Below are formation energy, minimum direct gap and density of 11 crystals of space group C2. None of the values is measured. They were computed in VASP with PBE.

```
crystal      formation energy (eV/atom)  minimum direct gap (eV)  density (g/cm³)
In2B2SbAs2P                      0.0706                     0.22            5.514
Si2SnSe6                        −0.3013                     0.91            4.144
Al6Sb2AsP3                      −0.3938                     0.87            3.287
Pb6Te3Se2S                      −0.4641                     0.58            7.754
K2Hg3Ge2S8                      −0.5328                     2.05            4.274
Si3SnS8                         −0.5544                     2.28            2.555
SnO2                            −1.2797                     2.24            2.998
Sb2AsPO8                        −1.5375                     3.56            4.038
SiGe3O8                         −1.9054                     3.61            3.325
WSi3O8                          −2.4266                     1.40            3.257
LaLuTa2O8                       −3.2551                     4.17            8.549
```

The minimum direct gap and the formation energy tend to move in opposite directions. Crystals with a larger minimum direct gap mostly have a lower formation energy. Not every pair fits. For Si3SnS8, the minimum direct gap is 2.28 eV, larger than the 1.40 eV of WSi3O8. Its formation energy of −0.5544 eV/atom is higher than the −2.4266 eV/atom of WSi3O8. For formation energy, In2B2SbAs2P leads with 0.0706 eV/atom. LaLuTa2O8 comes last with −3.2551 eV/atom. Mean formation energy: −2.0809 eV/atom for the 5 crystals that contain oxygen, −0.3626 eV/atom for all others. Calculated volumes with PBE are usually slightly large. So the densities are slightly low.